## Crystals of space group P3m1 that contain carbon: calculated elastic constant C12 and elastic constant C33

Calculations with PBEsol in the unnamed code provided the elastic constant C12 and elastic constant C33 of the 9 crystals of space group P3m1 that contain carbon listed here.

\begin{tabular}{lrr}
\hline
crystal & C12 (GPa) & C33 (GPa) \\
\hline
Nb2V2CN3 & 202.2 & 819.6 \\
Zr2VCN2 & 133.1 & 452.3 \\
VMoC & 119.8 & 478.8 \\
TiSi5C6 & 112.8 & 482.0 \\
Si5PbC6 & 112.0 & 476.2 \\
HfAl2W3C2 & 100.1 & 338.0 \\
V3Ga2WC2 & 88.6 & 324.6 \\
GePbC2 & 72.5 & 313.1 \\
Ge7C & 51.1 & 189.0 \\
\hline
\end{tabular}

In general, the elastic constant C33 is higher where the elastic constant C12 is higher. Zr2VCN2 does not follow this tendency: its elastic constant C12 is higher than that of TiSi5C6 (133.1 GPa compared with 112.8 GPa), yet its elastic constant C33 is lower (452.3 GPa compared with 482.0 GPa). A mean elastic constant C12 of 135.9 GPa is found for the 4 crystals that contain vanadium, against 89.7 GPa for the remaining ones.